Computed mean nearest-neighbour distance, band gap and density for a set of crystals of space group I-4

Calculations with LDA in CP2K supply the mean nearest-neighbour distance, band gap and density of the 12 crystals of space group I-4 shown below.

```
crystal     mean nearest-neighbour distance (Å)  band gap (eV)  density (g/cm³)
ZnCdSn2Sb4                                2.677           0.00              5.9
MgCdPb2As4                                2.615           0.00              6.3
Cd2GeSnAs4                                2.493           0.00              5.8
Cd2SiGeAs4                                2.426           0.22              5.5
MgSi2GeAs4                                2.415           0.00              4.2
ZnAg2SnS4                                 2.360           0.37              5.1
GaInCu2S4                                 2.283           0.38              4.8
YScV2O8                                   1.804           2.40              4.7
BSbO4                                     1.537           2.75              4.3
BAsO4                                     1.502           4.92              3.8
BPO4                                      1.470           7.73              2.9
BNO4                                      1.385           6.58              3.2
```

The band gap follows no uniform trend in the series BNO4 6.58 eV, BPO4 7.73 eV, BAsO4 4.92 eV, BSbO4 2.75 eV, in which a single element is replaced by the next one down its group. In general, a larger mean nearest-neighbour distance is accompanied by a smaller band gap, though the relation is not strict. Compare Cd2SiGeAs4 and MgSi2GeAs4: the mean nearest-neighbour distance is larger for Cd2SiGeAs4 (2.426 Å against 2.415 Å), whereas the band gap of Cd2SiGeAs4 is larger (0.22 eV against 0.00 eV). This does not follow the tendency. Taking separately the 4 crystals that contain boron, one obtains a mean band gap of 5.50 eV. The remaining crystals give 0.42 eV. With LDA, calculated band gaps generally fall below those found by measurement.